# A table of electron affinity, minimum direct gap and ionisation energy for films that contain bismuth

This table gathers 8 films that contain bismuth and gives the electron affinity, minimum direct gap and ionisation energy of each, as PBE predicts them in VASP 6.6.1.

| crystal | crystal structure | film | electron affinity (eV) | minimum direct gap (eV) | ionisation energy (eV) |
|---|---|---|---|---|---|
| Ga4BiSbP2(11-20) | – | 8 Å, Bi at the surface | 3.7 | 1.1 | 4.6 |
| Al4Ga6Bi5Sb5(11-20) | – | 9 Å, Bi at the surface | 3.7 | 0.8 | 4.2 |
| Na2BiSbO4(100) | C2 | 8.8 Å | 3.8 | 1.8 | 5.6 |
| Ga5Bi2Sb3(110) | – | 11 Å, Bi at the surface | 3.8 | 0.5 | 4.1 |
| TaSi2BiO8(100) | I-4m2 | 6.9 Å | 3.9 | 2.7 | 6.7 |
| Al4BiSbAs2(11-20) | R3m | 10.7 Å | 4.3 | 0.7 | 4.7 |
| Ga2InBiAs2(11-20) | P3m1 | 6.4 Å | 4.4 | 0.3 | 4.7 |
| NbBiO4(010) | P2/c | 11.5 Å | 4.4 | 2.6 | 7.0 |

NbBiO4(010) has the highest ionisation energy in the table, 7.0 eV, while Ga5Bi2Sb3(110) has the lowest, 4.1 eV. Crystals with a larger minimum direct gap mostly have a higher ionisation energy as well. The trend does not hold for Al4Ga6Bi5Sb5(11-20) and Ga2InBiAs2(11-20). The minimum direct gap of Al4Ga6Bi5Sb5(11-20) (0.8 eV) exceeds that of Ga2InBiAs2(11-20) (0.3 eV), while the ionisation energy of Al4Ga6Bi5Sb5(11-20) (4.2 eV) is lower than the 4.7 eV of Ga2InBiAs2(11-20). The 3 crystals that contain oxygen have a mean ionisation energy of 6.4 eV, while the others average 4.5 eV.